Tellurium vacancies compared by defect formation energy and gap between filled and empty levels

The values of defect formation energy and gap between filled and empty levels in this table are calculated, not measured. They come from PBE runs in VASP for 7 tellurium vacancies.

```
crystal       crystal structure                                                       defect  defect formation energy (eV)  gap between filled and empty levels (eV)
Cs2Te3                   Cmc2_1                   Te vacancy (5-fold site), cell of 29 atoms                           0.0                                       0.4
Sb2Te3                        –            Te vacancy (3-fold site), sheet, cell of 44 atoms                           1.0                                       0.5
Bi2Sb2Te3Se3                  –           Te vacancy (next to 3 Sb), sheet, cell of 19 atoms                           1.2                                       0.2
GeSb2Te4                      –           Te vacancy (next to 6 Sb), sheet, cell of 27 atoms                           1.6                                       0.2
BiSbTe3                       –  Te vacancy (next to 3 Bi and 3 Sb), sheet, cell of 34 atoms                           1.6                                       0.6
CrAgTe2                     R3m                   Te vacancy (4-fold site), cell of 27 atoms                           2.3                                       0.0
Mg2ZnCdTe4                   Cm   Te vacancy (next to 1 Cd, 2 Mg and 1 Zn), cell of 31 atoms                           2.9                                       1.3
```

The gap between filled and empty levels ranges from 0.0 eV for the Te vacancy in CrAgTe2 to 1.3 eV for the Te vacancy in Mg2ZnCdTe4. These data show no clear trend of defect formation energy with gap between filled and empty levels. The energies given are for neutral defects. Atoms are taken from or returned to the pure elements.